Surface energy, ionisation energy, minimum direct gap and mean nearest-neighbour distance of films with (110) faces

Below are surface energy, ionisation energy, minimum direct gap and mean nearest-neighbour distance of 9 films with (110) faces. They come from PBEsol calculations run in Quantum ESPRESSO.

\begin{tabular}{lrrrrrr}
\hline
crystal & crystal structure & film & surface energy (J/m²) & ionisation energy (eV) & minimum direct gap (eV) & mean nearest-neighbour distance (Å) \\
\hline
BN(110) & zinc blende & 7.6 Å & 3.190 & 6.63 & 3.0 & 1.51 \\
SiO2(110) & I-42d & 7.1 Å & 2.031 & 8.12 & 3.7 & 1.58 \\
InAlN2(110) & I-42d & 6.6 Å & 1.919 & 5.33 & 1.3 & 1.90 \\
Ba2LiReO6(110) & Fm-3m & 11.4 Å & 0.640 & 5.60 & 1.8 & 2.06 \\
Mg2ZnCdO4(110) & P4mm & 4.4 Å & 0.732 & 5.02 & 2.0 & 2.10 \\
PtSnS4(110) & Imma & 5.1 Å & 0.600 & 5.65 & 0.4 & 2.35 \\
NaAgCl2(110) & P4/mmm & 11.0 Å & 0.172 & 5.07 & 2.6 & 2.71 \\
CaSe(110) & rock salt & 8.4 Å & 0.851 & 4.48 & 2.2 & 2.83 \\
CsF(110) & rock salt & 10.5 Å & 0.273 & 5.19 & 4.5 & 2.86 \\
\hline
\end{tabular}

The highest ionisation energy belongs to SiO2(110). The lowest belongs to CaSe(110). Crystals with a larger mean nearest-neighbour distance mostly have a lower ionisation energy. The tendency does not hold for PtSnS4(110) and InAlN2(110). PtSnS4(110) has a larger mean nearest-neighbour distance (2.35 Å vs. 1.90 Å). Its ionisation energy is nonetheless higher (5.65 eV vs. 5.33 eV).